Crystals that contain sulfur and their Debye temperature and Young's modulus

Calculations with Stillinger-Weber in LAMMPS 22 Jul 2025 provide the Debye temperature and Young's modulus of 11 crystals that contain sulfur, which are given in the table below.

| crystal | structure | elastic Debye temperature (K) | Young's modulus (GPa) |
|---|---|---|---|
| Cd2Hg6Te6SeS | R3m | 159.4 | 45.8 |
| Cd5Hg3Te6SeS | P1 | 180.7 | 51.6 |
| Hg3SeS2 | P31m | 189.1 | 59.6 |
| Zn2HgSe2S | I-4m2 | 245.1 | 72.1 |
| Cd6TeSe3S2 | Pm | 260.0 | 78.4 |
| CdHgS2 | Pmn2_1 | 258.2 | 83.3 |
| Cd2SeS | Pmn2_1 | 289.1 | 89.2 |
| Cd2SeS | Cm | 289.4 | 89.4 |
| ZnCdSeS | Pmm2 | 309.8 | 92.9 |
| ZnCd5SeS5 | P3m1 | 324.3 | 99.1 |
| CdZnS2 | R3m | 344.6 | 99.3 |

CdZnS2 shows the highest Debye temperature in the table (344.6 K), while the lowest belongs to Cd2Hg6Te6SeS (159.4 K). A tendency can be seen in the table: a higher Debye temperature mostly comes with a higher Young's modulus. Cd6TeSe3S2 and CdHgS2 form an exception: with Debye temperature values of 260.0 K and 258.2 K, the Young's modulus of Cd6TeSe3S2 (78.4 GPa) is lower than that of CdHgS2 (83.3 GPa).